## Calculated formation energy and volume per atom for crystals of space group Pa-3 that contain sulfur

This table gives calculated values of the formation energy and volume per atom for 8 crystals of space group Pa-3 that contain sulfur. All calculations were carried out with PBE+D3(BJ) in VASP.

\begin{tabular}{lrr}
\hline
crystal & formation energy (eV/atom) & volume per atom (Å³) \\
\hline
RuS2 & -0.76 & 14.6 \\
SiS2 & -0.35 & 15.3 \\
CuS2 & -0.25 & 15.7 \\
PtS2 & -0.24 & 16.5 \\
PdS2 & -0.36 & 16.9 \\
GeS2 & -0.09 & 17.7 \\
TaS2 & -0.75 & 18.2 \\
SnS2 & -0.32 & 21.0 \\
\hline
\end{tabular}

Knowing the volume per atom of a crystal in this table tells us little about its formation energy. The highest formation energy here is that of GeS2, -0.09 eV/atom, and the lowest is found for RuS2, -0.76 eV/atom. The formation energy does not change in one direction along the series SiS2 -0.35 eV/atom, GeS2 -0.09 eV/atom, SnS2 -0.32 eV/atom, even though only one element is replaced down its group.